# Calculated minimum direct gaps for crystals of three elements

We ran r2SCAN calculations in GPAW for 11 crystals of three elements. The table shows the resulting minimum direct gaps. The mean atomic mass is not a calculated result. It follows from the formula.

```
crystal,structure,mean atomic mass (u),minimum direct gap (eV)
CsPt2Se3,R-3m,126.7,1.24
TaNbSe5,Pmm2,95.5,0.90
SrCuSb,half-Heusler,91.0,0.81
In3AsP2,Pmm2,80.2,0.65
CaBrCl,P2/m,51.8,5.39
InAlN2,R3m,42.5,1.24
K2PdC2,P-3m1,41.7,1.58
Li4HgP2,R-3m,41.5,1.80
Mg3Zn5S8,Pm,41.0,2.98
SiGe5N8,R-3m,35.9,2.67
Si2GeN4,Imma,26.4,2.47
```

A larger minimum direct gap mostly goes with a lower mean atomic mass here. An example against the trend: CsPt2Se3 has a minimum direct gap of 1.24 eV, In3AsP2 one of 0.65 eV. The mean atomic mass of CsPt2Se3 is 126.7 u, which is higher than 80.2 u for In3AsP2. Of all entries, CaBrCl has the largest minimum direct gap, 5.39 eV. In3AsP2 has the smallest one, 0.65 eV.